# Computed values of surface energy and ionisation energy for films with (11-20) faces

VASP 6.6.1 calculations with PBEsol provided the surface energy and ionisation energy of the 10 films with (11-20) faces in the table.

\begin{tabular}{lrrrr}
\hline
crystal & crystal structure & film & surface energy (J/m²) & ionisation energy (eV) \\
\hline
MgZnHgTe3(11-20) & P3m1 & 9.0 Å & 0.3 & 5.33 \\
ZnCdHgSe3(11-20) & P3m1 & 10.5 Å & 0.3 & 5.53 \\
ZnCd3Se2S2(11-20) & R3m & 4.1 Å & 0.3 & 5.91 \\
GaInS3(11-20) & R3c & 6.4 Å & 0.4 & 6.16 \\
BiSb3(11-20) & R3m & 8.8 Å & 0.4 & 4.31 \\
Li2AlCuAs2(11-20) & R3m & 8.3 Å & 0.6 & 3.92 \\
LuCuIN(11-20) & P3m1 & 3.7 Å & 0.6 & 4.30 \\
Si2PbC3(11-20) & P3m1 & 8.2 Å & 1.0 & 4.03 \\
ZrSiC2(11-20) & P6\_3mc & 6.6 Å & 1.3 & 3.54 \\
YScInN3(11-20) & P3m1 & 6.6 Å & 2.0 & 3.84 \\
\hline
\end{tabular}

The ionisation energy ranges from 3.54 eV for ZrSiC2(11-20) to 6.16 eV for GaInS3(11-20). Where the surface energy is higher, the ionisation energy is mostly lower.

GaInS3(11-20) departs from this tendency: its surface energy is higher than that of MgZnHgTe3(11-20) (0.4 J/m² against 0.3 J/m²), yet its ionisation energy is higher (6.16 eV against 5.33 eV). Among the crystals, the 3 that contain zinc average 5.59 eV in ionisation energy, against 4.30 eV for the remainder.